The table below lists the band gap and mean nearest-neighbour distance of 9 crystals of space group R-3, calculated with PBE in VASP 6.6.1.

| crystal | band gap (eV) | mean nearest-neighbour distance (Å) |
|---|---|---|
| LiTaF6 | 6.136 | 1.94 |
| ZnSiO3 | 3.596 | 1.83 |
| Sn | 0.000 | 2.90 |
| Sb | 0.000 | 2.95 |
| CdCoC2O6 | 0.517 | 1.49 |
| TiSnO3 | 1.569 | 1.97 |
| La2HfPbO6 | 2.571 | 2.20 |
| Ga7CCl12 | 0.000 | 2.40 |
| CoCu5Sn6 | 0.000 | 2.57 |

For mean nearest-neighbour distance, the extremes are Sb with 2.95 Å and CdCoC2O6 with 1.49 Å. Crystals with a larger band gap mostly have a smaller mean nearest-neighbour distance. One case against the tendency: LiTaF6, with a larger band gap than CdCoC2O6 (6.136 eV against 0.517 eV), has a mean nearest-neighbour distance of 1.94 Å, which is larger than the 1.49 Å of CdCoC2O6.

Band gaps calculated with PBE are usually smaller than measured ones.